The table below lists the minimum optical phonon frequency and lattice parameter a of 12 crystals of space group I-42m that contain oxygen. All values were calculated with SevenNet-l3i5+D3(BJ) in SevenNet 0.13.0.

```
crystal    min. optical phonon at Γ (cm⁻¹)  a (Å)
LuY2ScO6                            −351.8  5.859
LaScAl2O6                           −192.5  5.212
NaLaTi2O6                            −75.5  5.428
Zr3HfO8                               60.3  5.109
NaLaPb2O6                           −162.0  5.829
NaLaSn2O6                           −138.5  5.635
LuScIn2O6                           −322.4  5.703
LuScAl2O6                           −252.9  5.124
NaLaZr2O6                           −129.6  5.720
NaLaHf2O6                           −119.7  5.664
YScAl2O6                            −229.4  5.147
ScAl2BiO6                           −209.4  5.170
```

The two ends of the lattice parameter a column are LuY2ScO6, whose value of 5.859 Å is the largest, and Zr3HfO8, whose value of 5.109 Å is the smallest. Knowing the minimum optical phonon frequency of a crystal in this set says little about its lattice parameter a.

Negative entries in the phonon frequency table represent imaginary frequencies. Where such a value appears, the structure is not stable in the form given.